## Crystals of space group I4_1md that contain nitrogen: mean nearest-neighbour distance and lattice parameter c

Values of mean nearest-neighbour distance and lattice parameter c for 8 crystals of space group I4_1md that contain nitrogen are given below. They were calculated with the unnamed code at the r2SCAN level. The atomic mass column is taken from the formula. It was not calculated.

| crystal | mean atomic mass (u) | mean nearest-neighbour distance (Å) | c (Å) |
|---|---|---|---|
| TiNbCN | 41.70 | 2.1323 | 8.78 |
| ZrNbCN | 52.54 | 2.2248 | 9.13 |
| TiMoN | 52.61 | 2.0616 | 8.03 |
| NbN | 53.46 | 2.2194 | 10.31 |
| VMoN | 53.63 | 2.0305 | 7.73 |
| TiWN | 81.90 | 2.0916 | 7.94 |
| TaN | 97.48 | 2.2148 | 10.24 |
| WMoN | 97.93 | 2.0969 | 7.88 |

The mean nearest-neighbour distance and the lattice parameter c tend to increase together in this table. Compare WMoN with TiMoN. The mean nearest-neighbour distance is 2.0969 Å for WMoN and 2.0616 Å for TiMoN. The lattice parameter c is 7.88 Å for WMoN and 8.03 Å for TiMoN, so WMoN has the smaller lattice parameter c despite its larger mean nearest-neighbour distance.